## Table of Fermi velocity and maximum atomic spin moment: crystals that contain bromine

Below are the Fermi velocity and maximum atomic spin moment of 8 crystals that contain bromine, as calculated using r2SCAN in VASP 6.6.1. All structures were first relaxed at the PBEsol level.

```
crystal	structure	mean Fermi velocity (×10⁵ m/s)	max. spin moment of an atom (μB)
NaTiBrN	R3m	2.5	0.87
Fe2PBr	R-3m	1.6	1.09
Co2BrN	P3m1	2.3	1.97
MgVPBr	Pmm2	3.4	2.53
Fe2SbBr	R-3m	2.6	2.93
Mn2PBr	R-3m	3.6	3.19
MgCrPBr	Pmm2	3.0	3.71
Mn2PBr	P3m1	3.0	4.07
```

There is a general tendency for the maximum atomic spin moment to be larger where the Fermi velocity is higher. This does not hold for every pair. Mn2PBr (R-3m) has the higher Fermi velocity (3.6 ×10⁵ m/s against 3.0 ×10⁵ m/s for Mn2PBr (P3m1)), yet its maximum atomic spin moment is smaller: 3.19 μB against 4.07 μB.